Each row of the table below is one of 8 point defects in crystals that contain rhenium. The columns give the defect formation energy and outward shift of the neighbours, which we calculated with PET-OMAD-S in UPET 0.3.1.

| crystal | crystal structure | defect | defect formation energy (eV) | mean outward shift of neighbours (Å) |
|---|---|---|---|---|
| Re3As2S3 | P-62m | As-on-Re antisite, cell of 24 atoms | 0.1 | 0.084 |
| Hf9Re4O3 | P6_3/mmc | Hf-on-Re antisite (next to 6 Hf and 6 Re), cell of 32 atoms | 0.6 | 0.044 |
| NbReMoS6 | – | S vacancy (next to 2 Mo and 1 Nb), sheet, cell of 26 atoms | 2.8 | 0.020 |
| NbReSi4 | C2/m | Re-on-Nb antisite, cell of 36 atoms | 0.9 | -0.004 |
| Ru3Re | P6_3/mmc | Re vacancy, cell of 23 atoms | 3.6 | -0.011 |
| Re2C | P6_3/mmc | C vacancy, cell of 23 atoms | 1.7 | -0.015 |
| ReMo3 | P4/mmm | Mo vacancy (next to 8 Mo), cell of 31 atoms | 2.4 | -0.035 |
| ReW3 | Pm-3n | Re vacancy, cell of 31 atoms | 3.9 | -0.036 |

When we sorted the crystals by defect formation energy, the outward shift of the neighbours mostly went the other way: where the defect formation energy was higher, the outward shift of the neighbours was usually smaller. The trend breaks for the S vacancy in NbReMoS6 and the C vacancy in Re2C. Although the defect formation energy of the S vacancy in NbReMoS6 is higher (2.8 eV, compared with 1.7 eV for the C vacancy in Re2C), the outward shift of the neighbours of the S vacancy in NbReMoS6 is larger (0.020 Å, compared with -0.015 Å). The outward shift of the neighbours was largest for the As-on-Re antisite in Re3As2S3 at 0.084 Å and smallest for the Re vacancy in ReW3 at -0.036 Å.

The defects we considered were neutral. Their energies referred to atoms exchanged with the pure elements.